VASP was used to calculate the maximum atomic spin moments of 14 crystals of three elements with RPBE, and the results were entered in the table. Before these calculations, all structures had been relaxed using PBEsol. The column of mean atomic masses was obtained from the formulas, not from the calculations.

<table>
<tr><th>crystal</th><th>structure</th><th>mean atomic mass (u)</th><th>max. spin moment of an atom (μB)</th></tr>
<tr><td>BaMnSb2</td><td>I4/mmm</td><td>108.9</td><td>3.50</td></tr>
<tr><td>Mn3Zn2Au</td><td>Cmmm</td><td>82.1</td><td>3.34</td></tr>
<tr><td>Mn2TeSe</td><td>C222</td><td>79.1</td><td>4.04</td></tr>
<tr><td>HfVS4</td><td>P-4m2</td><td>59.6</td><td>1.36</td></tr>
<tr><td>NbMnP</td><td>Pnma</td><td>59.6</td><td>1.06</td></tr>
<tr><td>TaVO4</td><td>I4_1md</td><td>49.3</td><td>1.77</td></tr>
<tr><td>MnInO3</td><td>P6_3/mmc</td><td>43.6</td><td>3.54</td></tr>
<tr><td>Rb3MnF6</td><td>I4/mmm</td><td>42.5</td><td>3.65</td></tr>
<tr><td>Rb3CrF6</td><td>I4/mmm</td><td>42.2</td><td>2.81</td></tr>
<tr><td>RbMnF3</td><td>cubic perovskite</td><td>39.5</td><td>4.51</td></tr>
<tr><td>RbVF3</td><td>cubic perovskite</td><td>38.7</td><td>2.65</td></tr>
<tr><td>Ni2CuO4</td><td>spinel</td><td>35.0</td><td>0.44</td></tr>
<tr><td>ScCrF5</td><td>Immm</td><td>27.4</td><td>3.74</td></tr>
<tr><td>VSiC2</td><td>P3m1</td><td>25.8</td><td>0.63</td></tr>
</table>

- RbMnF3 showed the largest maximum atomic spin moment in the table (4.51 μB), while the smallest maximum atomic spin moment, 0.44 μB, was found for Ni2CuO4.
- No clear relation between the maximum atomic spin moment and the mean atomic mass appeared in this table.
- With a maximum atomic spin moment of 3.50 μB, BaMnSb2 was close to MnInO3 (3.54 μB), but its mean atomic mass of 108.9 u differed clearly from the 43.6 u of MnInO3.
- The 7 crystals that contain manganese had a mean maximum atomic spin moment of 3.38 μB, the others a mean of 1.91 μB.